The volume per atom, density and Fermi velocity reported here for 13 crystals that contain aluminium are calculated values. I obtained them with r2SCAN+SOC, as implemented in the unnamed code, and list them in the table.

| crystal | volume per atom (Å³) | density (g/cm³) | mean Fermi velocity (×10⁵ m/s) |
|---|---|---|---|
| AlNi (CsCl type) | 11.7 | 6.060 | 7.4 |
| ZnAlC (half-Heusler) | 12.1 | 4.760 | 7.2 |
| AlRu (CsCl type) | 13.3 | 8.021 | 5.7 |
| AlIr (CsCl type) | 13.4 | 13.579 | 4.9 |
| TaAlCu2 (P4/mmm) | 13.7 | 10.122 | 6.4 |
| Nb2AlC (R-3m) | 14.8 | 6.299 | 4.2 |
| TaAl2Ru (I-4m2) | 15.1 | 9.240 | 4.7 |
| NbAl2Ru (I-4m2) | 15.1 | 6.795 | 4.1 |
| Ti2AlCu (P3m1) | 15.4 | 5.012 | 2.9 |
| TiAl2 (I4/mmm) | 16.0 | 3.526 | 4.8 |
| Ti2AlAg (P3m1) | 16.8 | 5.705 | 2.9 |
| ThAl (Cmcm) | 26.8 | 8.033 | 3.5 |
| LaAl (CsCl type) | 27.7 | 4.977 | 5.3 |

Of the crystals in the table, AlIr has the highest density, 13.579 g/cm³, and TiAl2 has the lowest, 3.526 g/cm³. I see no systematic connection between the volume per atom and the density in these data. I obtained densities from the relation ρ = 1.6605 × m/V, where m is the mean atomic mass in u, V is the volume per atom in Å³, and ρ is in g/cm³. The 3 crystals that contain titanium have a mean density of 4.748 g/cm³, compared with 7.789 g/cm³ for the remaining ones. The crystals Ti2AlCu and LaAl have nearly the same density, 5.012 g/cm³ and 4.977 g/cm³, yet their volumes per atom differ clearly, 15.4 Å³ against 27.7 Å³.